Below are surface energy and work function for 10 films that contain hafnium. All numbers come from our own PBEsol calculations in SIESTA.

```
crystal          crystal structure    film  surface energy (J/m²)  work function (eV)
Hf2In5(100)                 P4/mbm  15.3 Å                    1.4                 3.6
HfGaNi2As(100)                I4mm   3.8 Å                    1.7                 3.9
Zr2HfN3(110)                I4/mmm   4.5 Å                    1.8                 1.9
HfTa2Nb2C5(010)               Imm2   9.0 Å                    1.8                 3.5
HfMoN2(11-20)                P-6m2   7.4 Å                    1.9                 3.6
HfSnO4(010)                   Cmmm   3.4 Å                    2.1                 5.8
HfTiSi2(100)                Pmn2_1   5.5 Å                    2.2                 3.8
HfNi(001)                     Cmcm   8.0 Å                    2.5                 3.7
HfMoSi(001)                   Pnma   8.1 Å                    2.8                 4.1
ZrHf2WC4(010)                 C2/m   8.0 Å                    3.4                 3.3
```

The surface energy spans from 1.4 J/m² for Hf2In5(100) to 3.4 J/m² for ZrHf2WC4(010). The work function does not follow the surface energy in any clear way here.